### Substitution energy and gap between filled and empty levels of point defects in crystals that contain oxygen

For 10 point defects in crystals that contain oxygen, substitution energy and gap between filled and empty levels were calculated with r2SCAN, using VASP 6.6.1. The table gives the results.

```
crystal     crystal structure                      defect  substitution energy (eV)  gap between filled and empty levels (eV)
ZrTiO4                   P2/c  Bi-doped, cell of 24 atoms                       8.7                                       0.0
Al2SiGeO7                  Cm  Sb-doped, cell of 44 atoms                       7.3                                       1.1
ScAlO3                    R3c  Ga-doped, cell of 40 atoms                       3.3                                       5.2
SiGeO4                   Cmmm   F-doped, cell of 24 atoms                       2.8                                       0.0
CaTiGeO5                 C2/c  Ta-doped, cell of 32 atoms                       1.3                                       0.1
BaNi2As2O8                R-3  In-doped, cell of 52 atoms                       0.8                                       0.0
SrMoO4                 I4_1/a  Ba-doped, cell of 48 atoms                       0.2                                       4.2
ZrO2                   Pca2_1  Hf-doped, cell of 24 atoms                      -0.3                                       4.4
BiFeO3                    R3c  Ga-doped, cell of 40 atoms                      -0.7                                       1.8
NiMoO4                   P2/c  Cr-doped, cell of 24 atoms                      -2.1                                       0.0
```

Here the gap between filled and empty levels varies without a clear connection to the substitution energy. Mean gap between filled and empty levels: 0.4 eV for the 3 crystals that contain germanium, 2.2 eV for the others.

Neutral defects only. Exchanged atoms come from or go to the pure elements.